## Results for crystals of space group Cmmm: densities of states near the Fermi level

For 8 crystals of space group Cmmm, the densities of states near the Fermi level were calculated with LDA using GPAW 26.7.0, and the results are collected in the table below. All structures were first relaxed with PBEsol and then used unchanged in the calculations. The mean atomic mass column is taken from the formula rather than from the calculations.

<table>
<tr><th>crystal</th><th>DOS within 0.2 eV of the Fermi level (states/eV per atom)</th><th>mean atomic mass (u)</th></tr>
<tr><td>AgIr</td><td>1.03</td><td>150.0</td></tr>
<tr><td>TaAlCo</td><td>0.80</td><td>89.0</td></tr>
<tr><td>ZrTi2TaSi4</td><td>0.58</td><td>60.0</td></tr>
<tr><td>Mn2InB2</td><td>0.74</td><td>49.3</td></tr>
<tr><td>Mn2GaB2</td><td>0.75</td><td>40.2</td></tr>
<tr><td>Mn2AlB2</td><td>0.69</td><td>31.7</td></tr>
<tr><td>MoSiO4</td><td>0.34</td><td>31.3</td></tr>
<tr><td>MgMn2B2</td><td>0.65</td><td>31.2</td></tr>
</table>

Sorting the table by density of states near the Fermi level shows the mean atomic mass generally increasing as well, with some exceptions. Compare Mn2GaB2 with ZrTi2TaSi4: the former has the higher density of states near the Fermi level, at 0.75 states/eV per atom against 0.58 states/eV per atom, but its mean atomic mass of 40.2 u is lower than the 60.0 u of ZrTi2TaSi4. Along Mn2AlB2 0.69 states/eV per atom, Mn2GaB2 0.75 states/eV per atom, Mn2InB2 0.74 states/eV per atom, in which a single element is replaced by the next one down its group, the density of states near the Fermi level rises at some steps and falls at others.